### Calculated band gap, electron affinity and ionisation energy of films that contain oxygen

Calculated band gap, electron affinity and ionisation energy are given below for 11 films that contain oxygen. All values were obtained with vdW-DF-C09 using SIESTA. These calculations start from structures that had already been relaxed with PBEsol.

\begin{tabular}{lrrrrr}
\hline
crystal & crystal structure & film & band gap (eV) & electron affinity (eV) & ionisation energy (eV) \\
\hline
TaNbO5(010) & Cm & 9.6 Å & 1.956 & 4.056 & 6.01 \\
LiHC2O2(010) & P-1 & 14.1 Å & 2.947 & 3.268 & 6.21 \\
LiIO3(10-10) & P6\_3 & 9.4 Å & 3.718 & 2.632 & 6.35 \\
ScAlO3(11-20) & R3c & 7.6 Å & 3.709 & 2.928 & 6.64 \\
SiGeO4(001) & P2\_1 & 7.0 Å & 3.057 & 4.907 & 7.96 \\
Bi4PClO4(010) & C2/m & 3.8 Å & 0.885 & 3.350 & 4.24 \\
Mg2Si2SeO5(100) & – & 12 Å, Se at the surface & 0.835 & 3.325 & 4.16 \\
In2O3(100) & Pbcn & 15.9 Å & 0.957 & 5.015 & 5.97 \\
MgZn3O4(11-20) & P3m1 & 4.9 Å & 2.068 & 3.784 & 5.85 \\
Ta2O5(010) & Pmmn & 6.5 Å & 1.769 & 3.654 & 5.42 \\
TiO2(001) & I4\_1/amd & 12.0 Å & 1.373 & 4.698 & 6.07 \\
\hline
\end{tabular}

LiIO3(10-10) has the largest band gap in the table, at 3.718 eV, while Mg2Si2SeO5(100) has the smallest, at 0.835 eV. Crystals with a larger band gap generally have a higher ionisation energy as well, though not without exception. MgZn3O4(11-20) and TiO2(001) run against this trend. The band gap of MgZn3O4(11-20) is larger (2.068 eV versus 1.373 eV), while its ionisation energy is lower (5.85 eV versus 6.07 eV).